### Data brief: energy above the bulk, effective hole mass and mean nearest-neighbour distance of sheets that contain tellurium

Using the unnamed code, PBE+D3(BJ) calculations were carried out for 6 sheets that contain tellurium. The table holds their calculated energy above the bulk, effective hole mass and mean nearest-neighbour distance.

```
crystal	form	energy above the bulk (J/m²)	hole mass (mₑ)	mean nearest-neighbour distance (Å)
ZrGeTe4	single layer	0.5	0.18	2.7411
Sb2Te3	single layer	0.5	0.22	3.0225
GaInTe2	single layer	0.3	0.25	2.6963
Ga2TeSe	4 layers	0.3	1.25	2.5116
Mo3TeSeS4	3 layers	0.6	1.35	2.4448
Ga3In3TeSe5	2 layers	0.3	3.18	2.5396
```

- In general, the effective hole mass was smaller where the mean nearest-neighbour distance was larger.
- Against this, Sb2Te3 had a larger mean nearest-neighbour distance than ZrGeTe4 (3.0225 Å and 2.7411 Å), while its effective hole mass was larger (0.22 mₑ and 0.18 mₑ).
- The mean nearest-neighbour distance was largest for Sb2Te3, with 3.0225 Å, and smallest for Mo3TeSeS4, with 2.4448 Å.